**Computed values of volume per atom and Poisson's ratio for crystals that contain tin**

The table below lists the volume per atom and Poisson's ratio of 18 crystals that contain tin, as calculated with PET-OMat-S in UPET.

```
crystal                structure  volume per atom (Å³)  Poisson's ratio
RbSnBr3         cubic perovskite                40.587            0.315
La5Sn3                  P6_3/mcm                34.316            0.273
GeSn4Te5                    R-3m                31.638            0.269
GeSn                 zinc blende                29.994            0.242
SnPbSeS                      R3m                27.498            0.327
CdCuAgSnSe4                  I-4                27.040            0.352
ThPtSn              half-Heusler                26.381            0.330
ZnCdSn2As2P2                  P1                26.235            0.267
AuSnSb                     P2_13                25.690            0.400
GeSnPbC                     Pmm2                24.472            0.337
AgPtSn2                    P-3m1                22.658            0.370
La2Zn6Ge2Sn                 Amm2                20.628            0.272
NiAgSn2                    P-3m1                20.445            0.331
NiAg2Sn                     P3m1                18.073            0.415
Ni8Cu2Ag2SnSb3            I4/mmm                14.117            0.391
Mn6InSn                    P-6m2                14.088            0.284
Mg4SiGeSn2N8                  P1                12.859            0.265
SnO2                        Pbcn                12.372            0.299
```

At one end of the range lies NiAg2Sn, whose Poisson's ratio of 0.415 is the highest in the table. At the other end lies GeSn, with 0.242. The volume per atom and the Poisson's ratio appear to vary independently of each other in this set. The crystals Ni8Cu2Ag2SnSb3 and Mn6InSn have nearly the same volume per atom (14.117 Å³ and 14.088 Å³), yet their values of Poisson's ratio differ clearly: 0.391 against 0.284.